The values in the following table, the transverse speed of sound, Young's modulus and minimum optical phonon frequency of 8 crystals of three elements, were obtained from PET-OMAD-S calculations in UPET.

| crystal | structure | transverse speed of sound (km/s) | Young's modulus (GPa) | min. optical phonon at Γ (cm⁻¹) |
|---|---|---|---|---|
| B5As2P3 | R3m | 5.484 | 283.2 | 95.46 |
| SrCuP | P6_3/mmc | 3.098 | 116.8 | 95.48 |
| Ti2Nb3Si3 | P6_3/mcm | 3.035 | 152.7 | 66.08 |
| AlIn5P6 | P-4m2 | 2.692 | 83.4 | 48.07 |
| MgSiAs2 | Pna2_1 | 2.672 | 67.0 | 53.50 |
| Ga6Sb5As | Cm | 2.240 | 70.5 | 40.40 |
| In2BSb3 | I-4m2 | 1.942 | 59.3 | 36.86 |
| TiTaW2 | P4/mmm | 1.663 | 119.6 | 102.29 |

Among these crystals, In2BSb3 has the lowest minimum optical phonon frequency, 36.86 cm⁻¹, and TiTaW2 the highest, 102.29 cm⁻¹. On the whole, the minimum optical phonon frequency is higher where the Young's modulus is higher, although the rule is not strict. Not every pair fits, however. Compared with TiTaW2, B5As2P3 has the higher Young's modulus, 283.2 GPa against 119.6 GPa, and still its minimum optical phonon frequency of 95.46 cm⁻¹ is lower than the 102.29 cm⁻¹ of TiTaW2.